Calculated distance to the site's neighbours and change in volume per atom of caesium-doped crystals

Below are the distance to the site's neighbours and change in volume per atom of 8 caesium-doped crystals. All values come from r2SCAN calculations run in the unnamed plane-wave code.

| crystal | crystal structure | defect | mean distance to neighbours (Å) | change in volume (%) |
|---|---|---|---|---|
| KSn2Cl5 | I4/mcm | Cs-doped, cell of 32 atoms | 3.544 | 3.18 |
| BaCaTi2O6 | Amm2 | Cs-doped, cell of 40 atoms | 2.928 | 0.93 |
| BaYAgTe3 | Cmcm | Cs-doped, cell of 36 atoms | 3.784 | 1.09 |
| RbIn2Au4 | I4/mcm | Cs-doped, cell of 28 atoms | 3.544 | 1.25 |
| K3TaO8 | I-42m | Cs-doped, cell of 24 atoms | 2.892 | 4.66 |
| Ba2MgAs2 | Cmc2_1 | Cs-doped, cell of 30 atoms | 3.521 | 1.00 |
| Ba6NO3F2 | C2/m | Cs-doped, cell of 36 atoms | 3.035 | 1.40 |
| K2Na3Br5 | I4/mmm | Cs-doped, cell of 50 atoms | 3.398 | 1.99 |

Looking at the distance to the site's neighbours, Cs-doped BaYAgTe3 comes out on top with 3.784 Å, and Cs-doped K3TaO8 comes last with 2.892 Å. Comparing the distance to the site's neighbours with the change in volume per atom across the table shows no clear pattern. Cs-doped KSn2Cl5 and Cs-doped Ba2MgAs2 have nearly the same distance to the site's neighbours (3.544 Å and 3.521 Å), but clearly different changes in volume per atom: 3.18 % for Cs-doped KSn2Cl5 and 1.00 % for Cs-doped Ba2MgAs2. Among the 3 crystals that contain oxygen, the mean distance to the site's neighbours comes to 2.952 Å. The other crystals reach a mean of 3.558 Å.